A comparison of work function and density of states near the Fermi level across films with (100) faces that contain oxygen

Calculations with PBE, performed in the unnamed plane-wave code, provide the work function and density of states near the Fermi level of the 12 films with (100) faces that contain oxygen gathered in the following table.

```
crystal        crystal structure                     film  work function (eV)  DOS within 0.2 eV of the Fermi level (states/eV per atom)
Ir5Se2O8(100)                  –  11 Å, Se at the surface                 4.9                                                      0.701
LiTiO2(100)             I4_1/amd                   10.2 Å                 2.2                                                      0.381
Ir5S2O8(100)                   –   11 Å, S at the surface                 5.4                                                      0.620
TiVO4(100)                 I-4m2                    7.5 Å                 4.6                                                      0.348
SrCu2O3(100)                Pmmn                    6.0 Å                 4.0                                                      0.642
LiLaVO4(100)              P4/nmm                    7.6 Å                 2.8                                                      0.311
Ba2PdO3(100)                Immm                    9.7 Å                 2.5                                                      0.323
VO2(100)                P4_2/mnm                   11.5 Å                 5.8                                                      0.456
IrO2(100)                      –   11 Å, O at the surface                 6.1                                                      0.818
Ir2SO3(100)                    –    9 Å, S at the surface                 5.4                                                      0.534
CoCu2O3(100)                   –   8 Å, Co at the surface                 5.2                                                      0.736
HfWO4(100)                   P-1                   15.0 Å                 3.5                                                      0.318
```

A higher density of states near the Fermi level generally goes along with a larger work function in this set. An example of an exception is provided by Ir5Se2O8(100) and VO2(100). The density of states near the Fermi level is higher for Ir5Se2O8(100) (0.701 states/eV per atom) than for VO2(100) (0.456 states/eV per atom), but the work function is smaller for Ir5Se2O8(100), at 4.9 eV against 5.8 eV. The largest work function in the table belongs to IrO2(100) (6.1 eV), and the smallest to LiTiO2(100) (2.2 eV). The 4 crystals that contain iridium have a mean work function of 5.5 eV, compared with 3.8 eV for the rest.